**Computed work function and density of states near the Fermi level across films that contain cadmium**

For 16 films that contain cadmium, the work function and density of states near the Fermi level were calculated in VASP at the PBEsol level and are listed below.

| crystal | crystal structure | film | work function (eV) | DOS within 0.2 eV of the Fermi level (states/eV per atom) |
|---|---|---|---|---|
| Zr3Cd(111) | – | 8 Å, Cd at the surface | 4.07 | 1.510 |
| ZrCd2(110) | I4/mmm | 6.6 Å | 3.98 | 0.963 |
| Th2Cd3Hg3(0001) | – | 10 Å, Hg at the surface | 3.58 | 0.653 |
| CaCd3(111) | Cu3Au type | 10.5 Å | 3.35 | 0.601 |
| Ta5Ga9Cd6(100) | – | 10 Å, Cd at the surface | 4.45 | 0.611 |
| Hf2TlCd(110) | – | 9 Å, Tl at the surface | 4.05 | 0.921 |
| La2ZnCd(110) | – | 11 Å, Zn at the surface | 3.13 | 1.038 |
| Cd2Sn(001) | – | 7 Å, Cd at the surface | 4.24 | 0.532 |
| ThCd3(0001) | – | 10 Å, Cd at the surface | 3.59 | 0.675 |
| CrCdSe2(11-20) | R3m | 6.2 Å | 4.54 | 0.384 |
| Cd2Au3(001) | C2/m | 14.2 Å | 4.47 | 0.258 |
| CdNiSn2(10-10) | P-3m1 | 7.3 Å | 4.24 | 0.558 |
| Cd5Ag3Au2(11-20) | – | 8 Å, Au at the surface | 4.36 | 0.392 |
| LiHf2Cd(110) | – | 9 Å, Li at the surface | 3.49 | 1.072 |
| Al4CdPt(11-20) | R-3m | 6.4 Å | 4.47 | 0.479 |
| Zr9Al2Cd(111) | – | 8 Å, Al at the surface | 4.04 | 1.737 |

By and large, work function decreases as density of states near the Fermi level increases across these crystals. Against the tendency, Zr3Cd(111) shows a higher density of states near the Fermi level than CaCd3(111) (1.510 states/eV per atom vs. 0.601 states/eV per atom), while its work function is larger (4.07 eV vs. 3.35 eV). The 3 crystals that contain zirconium have a mean density of states near the Fermi level of 1.403 states/eV per atom. The others average 0.629 states/eV per atom.